## Computed volume per atom and density for crystals of space group R-3m

For 8 crystals of space group R-3m, we calculated the volume per atom and density with PBEsol, using VASP, and the results are collected in the table below. The column for mean atomic mass is derived from each formula and does not depend on the calculations.

\begin{tabular}{lrrr}
\hline
crystal & mean atomic mass (u) & volume per atom (Å³) & density (g/cm³) \\
\hline
Rb4AsF & 72.63 & 34.543 & 3.492 \\
BaCaS2 & 60.38 & 27.067 & 3.704 \\
Y2In3N5 & 59.23 & 13.228 & 7.435 \\
BaNa6Sb & 49.63 & 36.201 & 2.276 \\
Co3Ru2Si10 & 43.99 & 13.382 & 5.458 \\
YSc3P4 & 43.46 & 19.065 & 3.785 \\
Nb2MoB6 & 38.51 & 8.949 & 7.146 \\
Mg3ZnC4N8 & 18.65 & 10.737 & 2.884 \\
\hline
\end{tabular}

There is a broad tendency for the volume per atom to be larger in crystals whose mean atomic mass is higher. The trend does not hold for BaCaS2 and BaNa6Sb. Although the mean atomic mass of BaCaS2, 60.38 u, is higher than that of BaNa6Sb, 49.63 u, its volume per atom is smaller, at 27.067 Å³ against 36.201 Å³. The same kind of exception also appears for Y2In3N5 and YSc3P4, where the higher mean atomic mass belongs to Y2In3N5 (59.23 u against 43.46 u) and yet the volume per atom of Y2In3N5 is smaller, at 13.228 Å³ compared with 19.065 Å³ for YSc3P4. BaCaS2 and Y2In3N5 have nearly the same mean atomic mass (60.38 u and 59.23 u), but their volume per atom differs clearly, at 27.067 Å³ and 13.228 Å³.